For 15 point defects in crystals that contain silicon I calculated the gap between filled and empty levels, substitution energy and distance to the site's neighbours with HSE06, using the unnamed plane-wave code. The results are in the table.

```
crystal     crystal structure                      defect  gap between filled and empty levels (eV)  substitution energy (eV)  mean distance to neighbours (Å)
InCuSiSe4                 I-4   B-doped, cell of 35 atoms                                     0.000                       2.2                           2.0645
In2Si2O7                Fd-3m  Sb-doped, cell of 44 atoms                                     0.000                       6.2                           1.9573
Cu2HgSiTe4              I-42m  As-doped, cell of 32 atoms                                     0.000                       1.0                           2.4249
ZnCdSi2P4                 I-4  Au-doped, cell of 40 atoms                                     0.311                       1.1                           2.4333
CdCu2SiS4              Pmn2_1  Sb-doped, cell of 32 atoms                                     0.598                       2.9                           2.4907
MgCu2SiSe4             Pmn2_1  Cl-doped, cell of 32 atoms                                     1.182                       0.8                           2.6001
SiGe4SnN8                 I-4  In-doped, cell of 28 atoms                                     1.321                       2.3                           2.0974
CdSiP2                  I-42d  Ti-doped, cell of 40 atoms                                     1.363                      −0.5                           2.5145
ZnCdSi2As4                I-4  Hg-doped, cell of 64 atoms                                     1.597                       0.8                           2.6305
SiN2                     Pa-3  Co-doped, cell of 48 atoms                                     2.004                       3.3                           1.9117
SiS2                    I-42d  Ge-doped, cell of 48 atoms                                     4.121                       1.0                           2.2255
ZrSiO4               I4_1/amd   S-doped, cell of 48 atoms                                     5.117                       5.3                           1.9979
Ca2SiO4                I4/mmm   S-doped, cell of 35 atoms                                     5.318                       6.3                           2.1694
SiO2                   rutile  Pb-doped, cell of 48 atoms                                     5.537                       9.3                           2.0317
Y2Si2O7                P2_1/m   S-doped, cell of 44 atoms                                     6.319                       3.8                           2.0577
```

In terms of distance to the site's neighbours, Hg-doped ZnCdSi2As4 was at the top with 2.6305 Å and Co-doped SiN2 at the bottom with 1.9117 Å. The substitution energy and the distance to the site's neighbours tended to move in opposite directions: where the substitution energy was higher, the distance to the site's neighbours was mostly smaller. This did not hold for S-doped Ca2SiO4 compared with Co-doped SiN2. With a higher substitution energy of 6.3 eV against 3.3 eV, S-doped Ca2SiO4 still had a larger distance to the site's neighbours, 2.1694 Å against 1.9117 Å. For the 4 crystals that contain cadmium, the distance to the site's neighbours averaged 2.5172 Å, compared with 2.1398 Å for the remaining ones.